# Substitution energy and distance to the site's neighbours, gold-doped crystals

Listed here are 16 gold-doped crystals and their substitution energy and distance to the site's neighbours, each value calculated by VASP with PBEsol.

```
crystal   crystal structure                                                              defect  substitution energy (eV)  mean distance to neighbours (Å)
IrMo3                 Pm-3n                                          Au-doped, cell of 32 atoms                       1.0                             2.79
Al2CoO4              spinel                                          Au-doped, cell of 28 atoms                       3.2                             2.12
Al2CdSe4                I-4                                          Au-doped, cell of 35 atoms                       2.0                             2.56
CdZnS2                  R3m                                          Au-doped, cell of 28 atoms                       2.5                             2.47
Al2Cu                 P-3m1  Au-doped, +2% biaxial strain in the (0001) plane, cell of 27 atoms                      -0.6                             2.78
Ta                      bcc                                          Au-doped, cell of 32 atoms                      -0.4                             2.87
RuB2                   Pmmn                                          Au-doped, cell of 24 atoms                       4.3                             2.27
Cu                      hcp                                          Au-doped, cell of 36 atoms                       0.0                             2.59
TaAlFe2             Heusler                                          Au-doped, cell of 32 atoms                       2.2                             2.64
Cd                      hcp                                          Au-doped, cell of 36 atoms                      -0.4                             3.05
Al3Ag                  C2/m                                          Au-doped, cell of 36 atoms                      -0.5                             2.84
CoNiSi4                R-3m                                          Au-doped, cell of 24 atoms                       2.3                             2.49
Al                   I4/mmm                                          Au-doped, cell of 36 atoms                      -0.6                             2.84
AlCu              NiAs type                                          Au-doped, cell of 36 atoms                      -0.3                             2.72
PtSb2                  Pa-3                                          Au-doped, cell of 24 atoms                       1.3                             2.74
Ir                      hcp                                          Au-doped, cell of 36 atoms                       1.3                             2.76
```

The 3 crystals that contain copper have a mean substitution energy of -0.3 eV, the rest 1.4 eV. On the whole, distance to the site's neighbours runs against substitution energy: the higher the substitution energy, the smaller the distance to the site's neighbours, with exceptions. Compare Au-doped Ta and Au-doped Al2Cu. Au-doped Ta has a higher substitution energy (-0.4 eV vs -0.6 eV), but its distance to the site's neighbours is larger: 2.87 Å vs 2.78 Å.